### Calculated band gaps of crystals of space group Pm

The table reports band gaps for 10 crystals of space group Pm. These values were not measured but calculated, with BLYP in VASP 6.6.1. The geometries used here had been obtained beforehand by relaxation with PBEsol. The mean atomic mass is not a result of the calculations but follows directly from the chemical formula.

| crystal | band gap (eV) | mean atomic mass (u) |
|---|---|---|
| SiGe2SnO8 | 1.856 | 35.00 |
| Cu5Au3Sn8 | 0.000 | 116.14 |
| Ni2PdPtGe4 | 0.000 | 88.68 |
| AlIn3N4 | 0.525 | 53.43 |
| Cs2Ag4IBrCl4 | 2.190 | 87.16 |
| TaSbO5 | 1.378 | 54.67 |
| HfTiSiGeO8 | 1.873 | 37.92 |
| HfSiGe2O8 | 1.966 | 39.99 |
| Ga3AlN4 | 2.529 | 36.52 |
| GaIn3Sb4 | 0.000 | 112.65 |

In most cases, the band gap is smaller where the mean atomic mass is higher. One deviation is seen for Cs2Ag4IBrCl4 compared with SiGe2SnO8: the mean atomic mass is higher for Cs2Ag4IBrCl4 (87.16 u) than for SiGe2SnO8 (35.00 u), whereas the band gap of Cs2Ag4IBrCl4 (2.190 eV) is larger than that of SiGe2SnO8 (1.856 eV).

The 3 crystals that contain silicon have a mean band gap of 1.898 eV, compared with 0.946 eV for the remaining crystals. Despite almost equal mean atomic masses, 88.68 u for Ni2PdPtGe4 and 87.16 u for Cs2Ag4IBrCl4, the two differ markedly in band gap: 0.000 eV against 2.190 eV. It should be kept in mind that such calculations do not establish whether each of these crystals can be synthesized. Some are known only as computed structures.